# Calculated density, formation energy and mean nearest-neighbour distance of crystals that contain oxygen

For 12 crystals that contain oxygen, the density, formation energy and mean nearest-neighbour distance were calculated with SevenNet-0+D3(BJ) using SevenNet 0.13.0. The results are tabulated below.

| crystal | density (g/cm³) | formation energy (eV/atom) | mean nearest-neighbour distance (Å) |
|---|---|---|---|
| SiO2 (P6_222) | 2.403 | -2.8539 | 1.6180 |
| Si2N2O (Cmc2_1) | 2.794 | -1.7541 | 1.6724 |
| GeSnO4 (P6_3mc) | 2.824 | -1.3913 | 1.7636 |
| Ca3SnO (Pm-3m) | 3.885 | -1.7844 | 2.5860 |
| TiO2 (P4_2/nmc) | 4.539 | -3.0246 | 1.9026 |
| Ta2O5 (I4/mmm) | 5.479 | -2.7142 | 1.9174 |
| LaY2NbO7 (Cmcm) | 5.741 | -3.3964 | 2.1150 |
| Sb2O3 (Pccn) | 5.987 | -1.4198 | 2.0302 |
| SnO2 (rutile) | 6.734 | -1.8020 | 2.0754 |
| GaIn3O6 (R32) | 6.917 | -1.7049 | 2.0931 |
| BaTi2PbO6 (P4mm) | 6.992 | -2.8092 | 2.0783 |
| ZrTiPb2O6 (P4/mcc) | 8.095 | -2.4349 | 2.1323 |

- Of all entries, Ca3SnO gave the largest mean nearest-neighbour distance (2.5860 Å) and SiO2 the smallest (1.6180 Å).
- Crystals with a higher density mostly had a larger mean nearest-neighbour distance as well.
- Against this, SnO2 had a higher density than Ca3SnO (6.734 g/cm³ and 3.885 g/cm³), while its mean nearest-neighbour distance was smaller (2.0754 Å and 2.5860 Å).